**Table: surface energy, minimum direct gap and ionisation energy, films with (111) faces**

Table of surface energy, minimum direct gap and ionisation energy, calculated with PBEsol in CP2K 2026.2, covering 6 films with (111) faces.

```
crystal        crystal structure    film  surface energy (J/m²)  minimum direct gap (eV)  ionisation energy (eV)
Rb2PdCl6(111)              Fm-3m  22.8 Å                  0.100                      1.2                   6.600
BaCl2(111)              fluorite  16.7 Å                  0.216                      5.4                   7.154
CaCl2(111)              fluorite   7.6 Å                  0.229                      5.3                   7.483
SrF2(111)               fluorite  13.3 Å                  0.409                      6.6                   7.723
Ca2Si(111)          antifluorite   8.3 Å                  0.550                      0.9                   2.780
Cu2O(111)                  Pn-3m   4.9 Å                  0.909                      0.8                   5.396
```

The largest minimum direct gap in the table is that of SrF2(111) (6.6 eV), the smallest that of Cu2O(111) (0.8 eV). There is a general tendency here for a higher ionisation energy to go with a larger minimum direct gap. The trend fails for CaCl2(111) and BaCl2(111). Although the ionisation energy of CaCl2(111) is higher (7.483 eV, against 7.154 eV), its minimum direct gap is smaller, at 5.3 eV against 5.4 eV.